### Computed minimum optical phonon frequency, shear modulus, maximum zone-centre phonon frequency without LO shift and mean nearest-neighbour distance of selected crystals of space group Pmm2

Listed here are 10 crystals of space group Pmm2 with their minimum optical phonon frequency, shear modulus, maximum zone-centre phonon frequency without LO shift and mean nearest-neighbour distance. The values were calculated with PET-OMAD-S, using UPET.

\begin{tabular}{lrrrr}
\hline
crystal & min. optical phonon at Γ (cm⁻¹) & shear modulus (GPa) & max. phonon at Γ, no LO shift (cm⁻¹) & mean nearest-neighbour distance (Å) \\
\hline
LaAuBiSb & 28.6 & 26.2 & 138.1 & 3.0789 \\
GaSb3As3P & 48.8 & 26.8 & 295.0 & 2.5837 \\
ScAgTeS & 66.5 & 30.6 & 310.5 & 2.5494 \\
AlIn3Sb3P & 37.2 & 22.8 & 315.2 & 2.6728 \\
Ga6Sb3AsP2 & 41.8 & 32.4 & 325.4 & 2.4914 \\
AlGa3SbAs3 & 55.9 & 34.0 & 353.4 & 2.4873 \\
TiWSiGe & 102.9 & 67.1 & 402.4 & 2.6091 \\
Al7GaAs4P4 & 76.5 & 38.7 & 410.8 & 2.3971 \\
BeCdTeSe & 64.3 & 24.0 & 467.3 & 2.4218 \\
Ta5WN6 & 116.8 & 198.3 & 579.7 & 2.1962 \\
\hline
\end{tabular}

Of the crystals listed, LaAuBiSb has the largest mean nearest-neighbour distance, at 3.0789 Å, and Ta5WN6 the smallest, at 2.1962 Å. On the whole, the maximum zone-centre phonon frequency without LO shift is lower where the mean nearest-neighbour distance is larger. The tendency does not hold for AlIn3Sb3P and GaSb3As3P. With a mean nearest-neighbour distance of 2.6728 Å, AlIn3Sb3P exceeds GaSb3As3P (2.5837 Å), while its maximum zone-centre phonon frequency without LO shift of 315.2 cm⁻¹ is higher than the 295.0 cm⁻¹ of GaSb3As3P.